# Computed density and volume per atom, crystals of space group P-6m2

For 9 crystals of space group P-6m2 I calculated the density and volume per atom with PBE, using VASP. The results are in the table. Mean atomic mass is taken from the formula and is not an output of the runs.

| crystal | mean atomic mass (u) | density (g/cm³) | volume per atom (Å³) |
|---|---|---|---|
| KCd2P2 | 65.17 | 3.92 | 27.63 |
| Zr7Ge | 88.90 | 6.54 | 22.56 |
| Nb5N | 79.76 | 6.32 | 20.97 |
| YPtS2 | 87.03 | 7.42 | 19.49 |
| VSbS | 68.25 | 6.39 | 17.73 |
| Zn2N | 48.26 | 5.52 | 14.52 |
| B5As2 | 29.13 | 3.51 | 13.77 |
| NaH2 | 8.34 | 1.06 | 13.09 |
| Si5N | 25.74 | 3.44 | 12.43 |

As a rule in this table, a larger volume per atom goes together with a higher mean atomic mass. An exception is KCd2P2: its volume per atom is larger than that of YPtS2 (27.63 Å³ against 19.49 Å³), yet its mean atomic mass is lower (65.17 u against 87.03 u).